Poisson's ratio and longitudinal speed of sound of crystals that contain phosphorus

The table below lists the Poisson's ratio and longitudinal speed of sound of 11 crystals that contain phosphorus, all calculated with PET-MAD-S 1.6 in UPET.

```
crystal      structure  Poisson's ratio  longitudinal speed of sound (km/s)
Hg2PBr             R3m            0.344                                2.59
AlIn2SbP2        P-3m1            0.340                                4.29
Mg2PCl            P3m1            0.326                                6.08
Mo2P3F3           Cmmm            0.310                                6.71
AlIn3Sb2P2        Fmm2            0.292                                4.29
Ga5In3P8          P3m1            0.264                                5.40
Al7Ga2As6P3         Cm            0.252                                5.89
Al3AsP2         C222_1            0.251                                6.90
Al2GaP3           Imm2            0.249                                7.00
Zr4GeP7             Pm            0.242                                6.49
RuP2              Pnnm            0.153                                6.95
```

In most cases, a higher Poisson's ratio goes together with a lower longitudinal speed of sound. Compared with Al7Ga2As6P3, Mo2P3F3 has a higher Poisson's ratio (0.310 vs. 0.252) and still a higher longitudinal speed of sound (6.71 km/s vs. 5.89 km/s), contrary to the trend. Mg2PCl and AlIn3Sb2P2 provide a further exception: with 0.326, the Poisson's ratio of Mg2PCl is higher than the 0.292 of AlIn3Sb2P2, while the longitudinal speed of sound of Mg2PCl, at 6.08 km/s, is higher than that of AlIn3Sb2P2 (4.29 km/s). On average, crystals that contain indium (3 of them) show a longitudinal speed of sound of 4.66 km/s, and the others one of 6.08 km/s.